**Calculated maximum gap near the Fermi level and defect formation energy of carbon vacancies**

For 15 carbon vacancies, the maximum gap near the Fermi level and defect formation energy below were calculated with r2SCAN using GPAW 26.7.0.

```
crystal  crystal structure                                               defect  max. gap near the Fermi level (eV)  defect formation energy (eV)
TiSiC2                P3m1            C vacancy (site 2 of 6), cell of 35 atoms                                0.60                           1.4
C                  diamond                          C vacancy, cell of 53 atoms                                2.19                           6.4
Cs2PtC2              P-3m1                          C vacancy, cell of 29 atoms                                0.88                           4.1
Si5C3                P-43m                          C vacancy, cell of 31 atoms                                0.25                          -0.3
CaCO3                 R-3c                          C vacancy, cell of 29 atoms                                3.63                           7.1
ZrSiC2                P3m1  C vacancy (next to 1 Si and 3 Zr), cell of 31 atoms                                0.59                           1.5
GeSiC2               P-4m2           C vacancy (next to 4 Si), cell of 31 atoms                                1.28                           4.9
TiSi4C5                 Cm            C vacancy (site 4 of 5), cell of 29 atoms                                0.58                           3.1
Si6GeC5               P31m            C vacancy (site 1 of 2), cell of 35 atoms                                0.50                           4.4
Si5SnC6               P31m            C vacancy (site 2 of 3), cell of 35 atoms                                1.57                           5.4
HfSiC2                P3m1  C vacancy (next to 1 Hf and 3 Si), cell of 31 atoms                                0.41                           2.2
SrC2                  C2/c                          C vacancy, cell of 23 atoms                                0.66                           2.9
SiC                    R3m            C vacancy (site 5 of 5), cell of 69 atoms                                1.54                           4.7
Si7SnC8                 Cm            C vacancy (site 8 of 8), cell of 31 atoms                                0.26                           2.9
Si4SnC5                 Cm            C vacancy (site 3 of 5), cell of 29 atoms                                1.00                           2.1
```

- The maximum gap near the Fermi level mostly follows the defect formation energy, being larger in crystals whose defect formation energy is higher.
- Against this, the C vacancy in Si6GeC5 has a higher defect formation energy than the C vacancy in Si4SnC5 (4.4 eV against 2.1 eV) but a smaller maximum gap near the Fermi level (0.50 eV against 1.00 eV).
- Averaged over the 11 crystals that contain silicon, the defect formation energy is 2.9 eV. Over the others it is 5.1 eV.
- The C vacancy in CaCO3 has the highest defect formation energy in the table (7.1 eV), the C vacancy in Si5C3 the lowest defect formation energy (-0.3 eV).

The defects are neutral, and their energies refer to atoms exchanged with the pure elements.